I ran PBE calculations in the unnamed code for 13 oxygen interstitials, and the table below gives the gap between filled and empty levels and maximum shift of a host atom that came out of them.

| crystal | crystal structure | defect | gap between filled and empty levels (eV) | max. shift of a host atom (Å) |
|---|---|---|---|---|
| BaSnP2O8 | C2/m | O interstitial, cell of 37 atoms | 3.71 | 1.0 |
| Sc2O3 | C2/m | O interstitial, cell of 31 atoms | 3.58 | 0.7 |
| GeO2 | P4_2/mnm | O interstitial, cell of 25 atoms | 1.33 | 0.6 |
| ZnIn2Se4 | I-4 | O interstitial, −1% biaxial strain in the (001) plane, cell of 36 atoms | 0.93 | 0.5 |
| CuAg3I4 | P-43m | O interstitial, cell of 33 atoms | 0.91 | 0.7 |
| Ba2TaBiO6 | Pmm2 | O interstitial, cell of 31 atoms | 0.89 | 0.8 |
| InGaZnO4 | R3m | O interstitial, cell of 29 atoms | 0.78 | 0.7 |
| MgZn3Cd2O6 | Cm | O interstitial, cell of 37 atoms | 0.71 | 0.8 |
| CdTe | zinc blende | O interstitial, cell of 33 atoms | 0.62 | 0.5 |
| Mn2NiO3 | P-3m1 | O interstitial, cell of 49 atoms | 0.36 | 1.6 |
| In4As2PN | Cm | O interstitial, cell of 33 atoms | 0.02 | 0.5 |
| ZnCdO2 | Pmm2 | O interstitial, +1% biaxial strain in the (100) plane, cell of 33 atoms | 0.02 | 0.8 |
| GdPtBi | half-Heusler | O interstitial, cell of 25 atoms | 0.00 | 0.5 |

The gap between filled and empty levels and the maximum shift of a host atom do not seem to be connected in any obvious way here. The largest gap between filled and empty levels belongs to the O interstitial in BaSnP2O8 and the smallest gap between filled and empty levels belongs to the O interstitial in GdPtBi, with values of 3.71 eV and 0.00 eV.